**Computed maximum gap near the Fermi level, distance to the site's neighbours and change in volume per atom for a set of point defects in crystals that contain aluminium**

For 8 point defects in crystals that contain aluminium, the maximum gap near the Fermi level, distance to the site's neighbours and change in volume per atom listed here were obtained from calculations with PBEsol, carried out in GPAW 26.7.0.

| crystal | crystal structure | defect | max. gap near the Fermi level (eV) | mean distance to neighbours (Å) | change in volume (%) |
|---|---|---|---|---|---|
| LiAlH4 | P-43m | Cd-doped, cell of 48 atoms | 3.022 | 1.80 | 1.2 |
| ScAl2InO6 | R3 | Ti-doped, cell of 40 atoms | 3.600 | 2.06 | -0.5 |
| Al2CdS4 | I-4 | 25% Si | 2.147 | 2.15 | 1.5 |
| AlInP2 | P3m1 | 16.7% Zn | 0.272 | 2.39 | -0.5 |
| Al4AsP3 | Pm | 6.25% Ge | 1.272 | 2.42 | 0.0 |
| AlGa2As3 | P3m1 | Cd-doped, cell of 36 atoms | 0.385 | 2.57 | 0.9 |
| Al4As3P | Pmm2 | Cd-doped, cell of 32 atoms | 1.062 | 2.58 | 1.0 |
| AlInAsP | P3m1 | 11.1% Se, +1% biaxial strain in the (0001) plane | 1.061 | 2.63 | 0.4 |

Crystals with a larger maximum gap near the Fermi level tend, on the whole, to have a smaller distance to the site's neighbours. The tendency does not hold for Cd-doped Al4As3P and AlInP2 with 16.7% Zn. With a maximum gap near the Fermi level of 1.062 eV, Cd-doped Al4As3P lies above AlInP2 with 16.7% Zn at 0.272 eV, yet the distance to the site's neighbours of Cd-doped Al4As3P is larger, with 2.58 Å against 2.39 Å. A mean maximum gap near the Fermi level of 0.917 eV is found for the 4 crystals that contain phosphorus, and one of 2.288 eV for all other crystals in the table. Of the crystals in the table, Ti-doped ScAl2InO6 has the largest maximum gap near the Fermi level, at 3.600 eV, and AlInP2 with 16.7% Zn the smallest, at 0.272 eV.